We compute the volume per atom, density and formation energy of 7 crystals of space group R-3m with PET-OMAD-S, using UPET, and collect the results in the table below. The mean atomic mass does not come from the calculations but follows directly from the formula.

```
crystal   volume per atom (Å³)  density (g/cm³)  mean atomic mass (u)  formation energy (eV/atom)
Rb3La2P3                  43.9             2.96                  78.4                     -0.4521
Ga4Cl7                    26.1             3.05                  47.9                     -0.9314
Ca2Mg3Si                  24.3             2.07                  30.2                     -0.1495
Ag2Sn                     19.5             9.50                 111.5                      0.0688
Zr3Ti2N5                  10.8             6.76                  43.9                     -1.9298
HfTa3N4                   10.6            15.15                  97.2                     -1.2988
Ti2Nb3N5                  10.0             7.36                  44.4                     -1.5021
```

With 43.9 Å³, Rb3La2P3 reaches the largest volume per atom of the set. Ti2Nb3N5 marks the other end with 10.0 Å³. A higher density mostly goes with a smaller volume per atom in this set. Rb3La2P3 and Ca2Mg3Si illustrate a departure: the density is 2.96 g/cm³ for Rb3La2P3 and 2.07 g/cm³ for Ca2Mg3Si, but the volume per atom of Rb3La2P3 (43.9 Å³) is larger than that of Ca2Mg3Si (24.3 Å³). Rb3La2P3 takes up more volume per atom than Ca2Mg3Si yet has the higher density. The reason is the mean atomic mass, 78.4 u for Rb3La2P3 against 30.2 u for Ca2Mg3Si, because density is this mass divided by the volume per atom. Averaged over the 3 crystals that contain nitrogen, the volume per atom is 10.5 Å³. The other crystals give a mean of 28.4 Å³.